The table lists 10 crystals of space group Pmm2 with their density, volume per atom and formation energy. All values were calculated with MACE-MPA-0 in MACE 0.3.16.

```
crystal,density (g/cm³),volume per atom (Å³),formation energy (eV/atom)
MnFe2Co4Ni5,8.55,11.258,-0.0461
Ni3Ir,12.78,11.963,0.0347
RhRu3,12.14,13.892,0.0082
Ti3Co2Ni2Si5,5.08,14.137,-0.5190
ZrSn2Pb3O9,8.30,14.597,-1.8757
ZrTi3Si8,4.26,14.930,-0.5822
NiAgMo2,9.92,14.996,0.3268
ZrHf3,11.47,22.689,0.0025
ScGe2Bi3Te4Se4,6.33,30.791,-0.3207
Ga3InSb4,5.38,31.296,-0.1454
```

Of all crystals here, NiAgMo2 has the highest formation energy. Its value is 0.3268 eV/atom. The lowest formation energy belongs to ZrSn2Pb3O9, with −1.8757 eV/atom. The table shows a trend. When the density is higher, the formation energy is mostly higher too. NiAgMo2 and RhRu3 are a counterexample. With 12.14 g/cm³ against 9.92 g/cm³, RhRu3 has the higher density. But its formation energy is lower: 0.0082 eV/atom, against 0.3268 eV/atom for NiAgMo2. The formation energy averages −0.8185 eV/atom over the 3 crystals that contain zirconium. Over the other crystals it averages −0.0945 eV/atom.